Computed mean nearest-neighbour distance and surface energy across films that contain arsenic

The table lists the mean nearest-neighbour distance and surface energy of 9 films that contain arsenic, calculated with SevenNet-0 in SevenNet 0.13.0.

| crystal | crystal structure | film | mean nearest-neighbour distance (Å) | surface energy (J/m²) |
|---|---|---|---|---|
| Al5AsP2N2(11-20) | R3m | 7.1 Å | 2.110 | 0.357 |
| FeAs4(001) | C2/c | 8.9 Å | 2.300 | 0.721 |
| Ga5SbAs4(11-20) | R3m | 8.3 Å | 2.480 | 0.466 |
| LaAs(110) | rock salt | 10.9 Å | 3.017 | 1.035 |
| ZrNi4As2(001) | P4_2/mnm | 3.7 Å | 2.454 | 1.594 |
| AlGa5As6(010) | Cm | 12.2 Å | 2.467 | 0.544 |
| AlInAs2(11-20) | R3m | 8.3 Å | 2.503 | 0.444 |
| NiAs(11-20) | NiAs type | 9.1 Å | 2.363 | 0.835 |
| In3As2P(110) | C222_1 | 5.7 Å | 2.612 | 0.532 |

No clear link between the surface energy and the mean nearest-neighbour distance appears in these data. At 3.017 Å, the mean nearest-neighbour distance of LaAs(110) is the largest in the set, and at 2.110 Å, that of Al5AsP2N2(11-20) is the smallest.